Mean nearest-neighbour distance and effective hole mass of sheets that contain tellurium

Calculations with r2SCAN in VASP 6.6.1 were carried out for 12 sheets that contain tellurium, and the resulting mean nearest-neighbour distance and effective hole mass are tabulated below.

```
crystal     mean nearest-neighbour distance (Å)  hole mass (mₑ)
Ga8TeSe5S2                               2.4221             0.3
Al2TeSe                                  2.5197             0.3
BiTeI                                    3.1263             0.8
Mo4Te3Se4S                               2.5387             0.6
Sc4Te3Se3                                2.7684             0.3
Hg6TeSe2S3                               2.5501             0.3
MoTeS                                    2.5255             3.6
GeSb2Te4                                 2.9899             0.3
GaInTe2                                  2.6933             2.6
GaBi2SbTe6                               2.9117             0.4
PbBi2Te4                                 3.1399             0.3
Al4TeSe2S                                2.4306             0.3
```

Sorting by the mean nearest-neighbour distance does not bring the effective hole mass into any recognisable order.